Table: band gaps for crystals of four elements

The table below lists the band gaps of 8 crystals of four elements, which I calculated with HSE06 in PySCF 2.15.1. Before these calculations, the structures had been relaxed with another method, namely PBEsol. The mean atomic mass is taken from the formula, so it is not a calculated result like the rest of the table.

\begin{tabular}{lrrr}
\hline
crystal & structure & band gap (eV) & mean atomic mass (u) \\
\hline
YScAlN3 & P3m1 & 1.3 & 34 \\
YScGaN3 & P3m1 & 1.8 & 41 \\
YScInN3 & P3m1 & 2.2 & 48 \\
AlGaIn2P4 & Pm & 1.9 & 56 \\
Al4Sb2AsP & Pm & 1.2 & 57 \\
KSr2AsCl2 & P-6m2 & 1.1 & 60 \\
AlIn2As2P & P3m1 & 1.2 & 73 \\
ZnCdTeSe & P3m1 & 0.5 & 96 \\
\hline
\end{tabular}

On the whole, crystals with a larger band gap have a lower mean atomic mass, though the rule is not strict. I would point to YScInN3 and YScAlN3 as a case that goes against this. Although YScInN3 has the larger band gap (2.2 eV, compared with 1.3 eV), its mean atomic mass (48 u) is higher than that of YScAlN3 (34 u). Down the group, the band gap goes up without a break: YScAlN3 1.3 eV, YScGaN3 1.8 eV, YScInN3 2.2 eV.